## Calculated gap between filled and empty levels, distance to the site's neighbours and maximum atomic spin moment for germanium-doped crystals that contain oxygen

The table lists the gap between filled and empty levels, distance to the site's neighbours and maximum atomic spin moment of 8 germanium-doped crystals that contain oxygen, all calculated with r2SCAN in VASP 6.6.1.

| crystal | crystal structure | defect | gap between filled and empty levels (eV) | mean distance to neighbours (Å) | max. spin moment of an atom (μB) |
|---|---|---|---|---|---|
| TaVO5 | P4/nmm | Ge-doped, cell of 28 atoms | 0.0 | 1.7398 | 0.09 |
| LaAlO3 | Cmcm | Ge-doped, cell of 30 atoms | 1.1 | 1.8826 | 0.28 |
| CaAs2O6 | P-31m | Ge-doped, cell of 27 atoms | 0.0 | 1.8924 | 0.10 |
| SrBi2O6 | P-31m | Ge-doped, cell of 27 atoms | 0.0 | 1.9070 | 0.14 |
| TaNb3Al4O16 | Immm | Ge-doped, cell of 24 atoms | 0.3 | 1.9100 | 0.40 |
| ScAlO3 | R3c | Ge-doped, cell of 40 atoms | 0.5 | 2.0543 | 0.35 |
| ScAl2BiO6 | R3 | Ge-doped, cell of 40 atoms | 0.8 | 2.1483 | 0.32 |
| LuAl2BiO6 | R3 | Ge-doped, cell of 40 atoms | 1.0 | 2.1606 | 0.32 |

Crystals with a larger distance to the site's neighbours mostly have a larger maximum atomic spin moment as well. The tendency fails for Ge-doped LuAl2BiO6 against Ge-doped TaNb3Al4O16: the distance to the site's neighbours of Ge-doped LuAl2BiO6 is larger (2.1606 Å versus 1.9100 Å), and still its maximum atomic spin moment is smaller (0.32 μB versus 0.40 μB). Ge-doped LuAl2BiO6 has the largest distance to the site's neighbours in the table, 2.1606 Å, and Ge-doped TaVO5 has the smallest distance to the site's neighbours, 1.7398 Å. Splitting the table, we find a mean distance to the site's neighbours of 2.0312 Å among the 5 crystals that contain aluminium and 1.8464 Å among the remaining ones. With a distance to the site's neighbours of 1.8826 Å for Ge-doped LaAlO3 and 1.8924 Å for Ge-doped CaAs2O6, the two are close. Their maximum atomic spin moment is not: 0.28 μB and 0.10 μB.